# Calculated mean nearest-neighbour distance and formation energy of crystals of space group Immm

Calculated values of mean nearest-neighbour distance and formation energy are reported here for 17 crystals of space group Immm. They were obtained with Quantum ESPRESSO 7.5 at the PBEsol level. The mean atomic mass listed in the table is not a calculated quantity but follows directly from the chemical formula.

```
crystal,mean nearest-neighbour distance (Å),formation energy (eV/atom),mean atomic mass (u)
Ge2PbTe3,2.9658,-0.1518,123
Pb3SeS2,2.9530,-0.5508,127
YScB4,2.0952,-0.7218,30
TiNbB4,1.9720,-0.9762,31
Mg3Zn2S5,2.5281,-1.1097,36
Sc3In2N5,2.2425,-1.1762,43
Y3Sb2P,2.9113,-1.3237,90
Y3AsP2,2.8051,-1.6516,67
Hf2SN2,2.2214,-1.8489,83
BaSr3O8,1.8525,-1.9621,44
LaSc2S3,2.6075,-2.0137,54
La2ScS3,2.7317,-2.0971,70
Sr2PdO3,2.1572,-2.1382,55
VWO4,1.9349,-2.2595,50
Ca2CuO3,2.0345,-2.2723,32
RuSi3O8,1.7933,-2.2855,26
Ca4CdO5,2.3631,-2.6755,35
```

On the whole, the mean atomic mass tends to be higher where the mean nearest-neighbour distance is larger. YScB4 and BaSr3O8 depart from this trend: YScB4 has the larger mean nearest-neighbour distance (2.0952 Å against 1.8525 Å), yet its mean atomic mass is lower (30 u against 44 u). Ge2PbTe3 shows the largest mean nearest-neighbour distance of all entries, 2.9658 Å. At the other end of the range lies RuSi3O8, with 1.7933 Å.